# Crystals of space group I4/m: lattice parameter a, band gap and density

Below you will find 9 crystals of space group I4/m. Their lattice parameter a, band gap and density were computed with LAK in VASP 6.6.1. Unlike the other columns, the mean atomic mass is taken from the formula and not from the calculations.

```
crystal    a (Å)  band gap (eV)  density (g/cm³)  mean atomic mass (u)
HfTi4N5    6.868          0.000              7.1                 44.00
Zr4HfN5    7.292          0.000              8.3                 61.34
HfV4N5     6.820          0.000              7.8                 45.23
Sr2CuWO6   5.441          0.623              6.7                 51.86
Ba2AgSbO6  5.679          0.903              6.6                 60.03
Sr2AgSbO6  5.510          0.923              6.0                 50.09
Sr2CuTeO6  5.454          1.142              6.0                 46.24
Sc4InN5    7.236          1.510              5.1                 36.47
Sr2ScNbO6  5.714          3.582              5.1                 40.91
```

The 3 crystals that contain hafnium have a mean band gap of 0.000 eV. For the others the mean is 1.447 eV. If you compare pairs of crystals, the one with the larger band gap mostly has the lower density.